The table lists band gap and mean nearest-neighbour distance for 8 films with (110) faces, calculated with PBE+D3 in CP2K.

\begin{tabular}{lrrrr}
\hline
crystal & crystal structure & film & band gap (eV) & mean nearest-neighbour distance (Å) \\
\hline
LuSe(110) & rock salt & 8.0 Å & 0.000 & 2.7899 \\
CdO(110) & rock salt & 8.3 Å & 0.000 & 2.3181 \\
Ca(110) & – & 14 Å, Ca at the surface & 0.000 & 3.8571 \\
BaTe(110) & rock salt & 7.5 Å & 0.638 & 3.4641 \\
GaCuSe2(110) & I-42d & 6.0 Å & 0.744 & 2.3888 \\
MgZnO2(110) & – & 8 Å, Zn at the surface & 1.153 & 2.1200 \\
Cd2As2O7(110) & C2/m & 16.7 Å & 1.695 & 1.8148 \\
ZnCl2(110) & I-42d & 5.8 Å & 4.172 & 2.2616 \\
\hline
\end{tabular}

As a rule, though not without exceptions, the mean nearest-neighbour distance is smaller for crystals whose band gap is larger. The tendency does not hold for BaTe(110) and CdO(110). Although the band gap of BaTe(110) is larger (0.638 eV compared with 0.000 eV), its mean nearest-neighbour distance of 3.4641 Å is larger than the 2.3181 Å of CdO(110). The largest mean nearest-neighbour distance in the table belongs to Ca(110) (3.8571 Å), the smallest to Cd2As2O7(110) (1.8148 Å).